Calculated elastic constant C11, volume per atom, elastic constant C33 and bulk modulus for crystals that contain sulfur

For 10 crystals that contain sulfur, elastic constant C11, volume per atom, elastic constant C33 and bulk modulus were calculated with SevenNet-0 using SevenNet and are tabulated below.

```
crystal     structure  C11 (GPa)  volume per atom (Å³)  C33 (GPa)  bulk modulus (GPa)
ZnBeS2           R-3m     170.26                14.410      183.8               81.92
Fe3Co3S8         R-3m     156.86                14.812      176.0              123.64
Zn2SeS            R3m     104.45                21.887      114.1               64.45
MgZn5S6            R3     107.88                20.727      111.1               66.82
LuHS           P4/nmm     173.39                14.428      103.8               89.51
Mg3HgSeS3        P3m1      69.24                24.853       81.0               47.18
Cd5HgSe2S4       P3m1      67.05                27.638       75.3               47.72
In2TeS           R-3m      57.28                27.270       62.9               50.13
SrS2           I4/mcm      65.81                24.390       62.5               41.57
ZrPbS2F2         P4mm     103.89                17.449       12.9               24.55
```

In most cases a crystal with a higher elastic constant C11 has a smaller volume per atom. Zn2SeS is an exception: its elastic constant C11 is higher than that of ZrPbS2F2 (104.45 GPa against 103.89 GPa), yet its volume per atom is larger (21.887 Å³ against 17.449 Å³). At 27.638 Å³, the volume per atom of Cd5HgSe2S4 is the largest volume per atom in the table. At 14.410 Å³, that of ZnBeS2 is the smallest volume per atom.